For 6 elemental crystals, the bulk modulus and density were calculated with RPBE+D3 in GPAW. The values are collected in the following table.

```
crystal  structure  bulk modulus (GPa)  density (g/cm³)
Sb           Pm-3m               61.02            6.892
Sn           Pm-3m               48.58            6.751
As           Pm-3m               86.02            6.205
Te          P3_121               22.43            6.247
Te           Pm-3m               53.32            6.669
Bi           Pm-3m               49.64           10.068
```

The density ranges from 6.205 g/cm³ for As to 10.068 g/cm³ for Bi. The values in the table reveal no clear connection between bulk modulus and density.